**Computed density and heat capacity at 300 K of crystals that contain niobium**

The values of density and heat capacity at 300 K in the table come from PET-OMAD-S calculations in UPET on 8 crystals that contain niobium.

```
crystal   structure  density (g/cm³)  isobaric heat capacity at 300 K (J/(K·mol of atoms))
Nb3V          Fm-3m             8.32                                                  24.2
TaNbW2        F-43m            16.13                                                  24.0
LaYNb2O8         C2             5.78                                                  20.0
HfNb3C4       Pm-3m             9.29                                                  18.9
NbAs        WC type             8.14                                                  23.3
NbV       CsCl type             7.82                                                  24.1
HfNbB4         Pmmm             9.28                                                  16.7
NbMo           Cmmm             9.61                                                  23.6
```

We find no clear link between the density and the heat capacity at 300 K in this set. Nb3V shows the highest heat capacity at 300 K in the table (24.2 J/(K·mol of atoms)), while HfNbB4 shows the lowest (16.7 J/(K·mol of atoms)).